The table below lists the minimum direct gap, ionisation energy and surface energy of 13 films with (010) faces, all calculated with LDA in VASP.

\begin{tabular}{lrrrrr}
\hline
crystal & crystal structure & film & minimum direct gap (eV) & ionisation energy (eV) & surface energy (J/m²) \\
\hline
Ga3AlAs4(010) & Cm & 6.0 Å & 0.81 & 5.6 & 0.8 \\
ZrSi3O8(010) & Cmmm & 9.4 Å & 2.20 & 6.9 & 1.4 \\
GaB2AsN2(010) & Cm & 7.5 Å & 1.31 & 5.3 & 0.6 \\
GaAlAs2(010) & Cm & 4.0 Å & 1.84 & 5.8 & 0.7 \\
Ga3AlN4(010) & Cm & 7.9 Å & 2.03 & 6.0 & 2.2 \\
Sb4Te3S3(010) & C2/m & 8.1 Å & 0.82 & 5.1 & 0.4 \\
AlIn2SbAs2(010) & Imm2 & 4.3 Å & 0.95 & 4.9 & 0.6 \\
GaAl3As4(010) & Cm & 9.9 Å & 1.61 & 5.6 & 0.8 \\
Ga2InAs3(010) & Imm2 & 12.2 Å & 0.76 & 5.1 & 0.8 \\
Mg4CdO5(010) & Immm & 4.3 Å & 2.26 & 5.4 & 1.0 \\
ZnCdHgS3(010) & Imm2 & 7.9 Å & 1.24 & 5.9 & 0.5 \\
AlGa2In2As5(010) & Cm & 8.2 Å & 1.14 & 5.2 & 0.7 \\
Al4InSbAs4(010) & Imm2 & 8.2 Å & 1.19 & 5.2 & 0.8 \\
\hline
\end{tabular}

The minimum direct gap ranges from 0.76 eV for Ga2InAs3(010) up to 2.26 eV for Mg4CdO5(010). As a rule, though not without exceptions, the crystals whose minimum direct gap is larger are also those whose ionisation energy is higher. You can see an exception in Mg4CdO5(010) and ZnCdHgS3(010): Mg4CdO5(010) has the larger minimum direct gap of the two, 2.26 eV compared with 1.24 eV, and still its ionisation energy (5.4 eV) is lower than that of ZnCdHgS3(010) (5.9 eV). The 4 crystals that contain indium have a mean minimum direct gap of 1.01 eV, while the others average 1.57 eV.